**Calculated density and volume per atom for crystals that contain boron**

Take 14 crystals that contain boron. Their density and volume per atom were worked out with PBE in VASP 6.6.1, and that is what the table shows. Unlike the other columns, the mean atomic mass follows from the formula alone.

| crystal | structure | density (g/cm³) | mean atomic mass (u) | volume per atom (Å³) |
|---|---|---|---|---|
| TlB | rock salt | 10.26 | 108 | 17.4 |
| PbB | rock salt | 9.98 | 109 | 18.1 |
| B4Bi3P | I-42m | 8.02 | 88 | 18.1 |
| ZrB | Pmmm | 6.17 | 51 | 13.7 |
| Ti2OsB2 | P4/mmm | 5.49 | 62 | 18.6 |
| Ga5B | P6/mmm | 5.13 | 60 | 19.4 |
| AlB2As3 | P3m1 | 4.47 | 46 | 16.9 |
| Y3B2 | P6/mmm | 4.47 | 58 | 21.4 |
| Cs2B4H | P4/mmm | 4.06 | 44 | 18.1 |
| SiB2 | C2/m | 2.78 | 17 | 9.9 |
| BP | R-3m | 2.73 | 21 | 12.7 |
| Al4B3P | P-62m | 2.68 | 21 | 13.3 |
| Sc3BP2 | P6/mmm | 2.63 | 35 | 21.8 |
| Na3GeBH2 | P4/mmm | 1.92 | 22 | 19.1 |

TlB comes out with the highest density in the table, 10.26 g/cm³, while Na3GeBH2 has the lowest, 1.92 g/cm³. The mean atomic mass and the density go the same way on the whole, in that the higher the one, the higher the other, as a rule rather than without fail. The tendency does not hold for every pair. Sc3BP2 has the higher mean atomic mass (35 u against 17 u for SiB2), yet its density of 2.63 g/cm³ is lower than that of SiB2, at 2.78 g/cm³. What makes Sc3BP2 less dense than SiB2, despite its heavier atoms, is how much space each atom takes, which is 21.8 Å³ as opposed to 9.9 Å³. Comparing Ga5B with ZrB gives another case that breaks the pattern, since Ga5B has the higher mean atomic mass, 60 u compared with 51 u, and yet its density of 5.13 g/cm³ is lower than the 6.17 g/cm³ of ZrB. The volume per atom explains it: 19.4 Å³ for Ga5B against 13.7 Å³ for ZrB. That outweighs the heavier atoms of Ga5B, so Ga5B ends up less dense.